Crystals of space group P6_3/mmc: computed minimum direct gap and mean nearest-neighbour distance

Below you will find minimum direct gap and mean nearest-neighbour distance of 17 crystals of space group P6_3/mmc. The numbers come from r2SCAN calculations run in VASP. The mean atomic mass column is worked out from the formula and is not an output of the calculations.

| crystal | minimum direct gap (eV) | mean nearest-neighbour distance (Å) | mean atomic mass (u) |
|---|---|---|---|
| CaGa2P2 | 1.278 | 2.523 | 48.3 |
| AlAgO2 | 3.017 | 1.964 | 41.7 |
| Cs2Se | 2.514 | 3.654 | 114.9 |
| Cs3Sb | 0.545 | 3.901 | 130.1 |
| GaCuO2 | 2.146 | 1.889 | 41.3 |
| Cs3CuS | 2.017 | 3.468 | 98.9 |
| YN | 1.386 | 2.320 | 51.5 |
| LaAlO3 | 4.034 | 1.964 | 42.8 |
| LiGaO2 | 3.510 | 1.826 | 27.2 |
| GaN | 1.843 | 1.913 | 41.9 |
| Ag2CO3 | 1.182 | 1.698 | 46.0 |
| MoN2 | 1.320 | 1.617 | 41.3 |
| ScZn4AlO7 | 2.396 | 1.950 | 34.3 |
| AlBiO3 | 2.012 | 1.963 | 56.8 |
| CsLiS | 2.739 | 2.848 | 57.3 |
| LuYO3 | 3.567 | 2.206 | 62.4 |
| CaS | 3.533 | 2.775 | 36.1 |

- Sorting by mean nearest-neighbour distance mostly sorts by mean atomic mass as well: crystals with a larger mean nearest-neighbour distance generally show a higher mean atomic mass.
- CaS and Ag2CO3 are a case where it does not hold. CaS has 2.775 Å for mean nearest-neighbour distance and Ag2CO3 has 1.698 Å, yet the mean atomic mass of CaS is lower, at 36.1 u against 46.0 u.
- The mean nearest-neighbour distance is largest for Cs3Sb, at 3.901 Å, and smallest for MoN2, at 1.617 Å.